### The minimum direct gap, effective hole mass and effective electron mass of crystals that contain silicon from calculation

The table lists the minimum direct gap, effective hole mass and effective electron mass of 10 crystals that contain silicon. I calculated all values with TASK in GPAW. For the structures, I used the result of a relaxation with PBEsol done before these runs.

| crystal | minimum direct gap (eV) | hole mass (mₑ) | electron mass (mₑ) |
|---|---|---|---|
| Si4GePb (Imm2) | 0.434 | 0.1 | 0.318 |
| Si4GeSn (I-4m2) | 0.667 | 0.2 | 0.248 |
| Cu2HgSiTe3S (Cm) | 0.709 | 0.2 | 0.181 |
| Au2HgSiTe3S (Cm) | 0.757 | 0.2 | 0.258 |
| Si5Sn (P3m1) | 1.130 | 0.2 | 0.278 |
| MgSiSbN (P3m1) | 1.391 | 0.2 | 0.438 |
| TiNiSi (half-Heusler) | 1.832 | 0.9 | 0.907 |
| HfSiC2 (P3m1) | 1.977 | 1.1 | 0.328 |
| HfPtSi (half-Heusler) | 2.866 | 0.4 | 1.014 |
| SnSiO4 (Cmmm) | 3.923 | 1.4 | 0.333 |

The effective electron mass and the minimum direct gap tend to move together in this set: crystals with a larger effective electron mass usually have a larger minimum direct gap. An exception to this is Si4GePb. Its effective electron mass (0.318 mₑ) is larger than that of Cu2HgSiTe3S (0.181 mₑ), yet its minimum direct gap (0.434 eV) is smaller than the 0.709 eV of Cu2HgSiTe3S.